**Results for crystals that contain hafnium: mean nearest-neighbour distance, band gap and effective electron mass**

Using VASP 6.6.1 with revTPSS, I obtained the mean nearest-neighbour distance, band gap and effective electron mass of 17 crystals that contain hafnium, listed in the table below.

| crystal | mean nearest-neighbour distance (Å) | band gap (eV) | electron mass (mₑ) |
|---|---|---|---|
| Hf2SiSnO8 (I-4m2) | 1.851 | 3.4 | 0.53 |
| HfGeO4 (I4_1/amd) | 1.814 | 4.3 | 0.43 |
| Mg4HfSi2SnN8 (P1) | 1.871 | 2.5 | 0.31 |
| HfSi2GeO8 (Pmmm) | 1.849 | 1.8 | 0.44 |
| BaHfAl2O6 (P4/mmm) | 1.997 | 2.1 | 0.52 |
| BaHfAl2O6 (I-42m) | 2.019 | 3.4 | 1.65 |
| Li2HfTeO6 (R3) | 1.958 | 3.4 | 0.81 |
| HfGeO4 (P-42_1m) | 1.951 | 2.5 | 0.38 |
| ZrHf2TiO8 (I-42m) | 1.985 | 3.4 | 2.83 |
| Sr3Zr2HfO9 (P4/mmm) | 2.240 | 3.5 | 0.50 |
| HfSnO4 (I4_1/a) | 2.021 | 3.1 | 0.36 |
| HfSiSn2O8 (Cmmm) | 1.922 | 2.2 | 0.28 |
| Hf2SiGeO8 (Imm2) | 1.873 | 2.4 | 0.38 |
| HfGeO4 (R-3m) | 2.117 | 1.5 | 0.35 |
| HfSnPb2O6 (P4/mmm) | 2.210 | 2.4 | 0.27 |
| CaHfO3 (cubic perovskite) | 2.212 | 3.8 | 0.49 |
| Hf2SiGeO8 (I-4m2) | 1.764 | 4.9 | 0.52 |

Within this set, the mean nearest-neighbour distance and the band gap vary without any evident connection.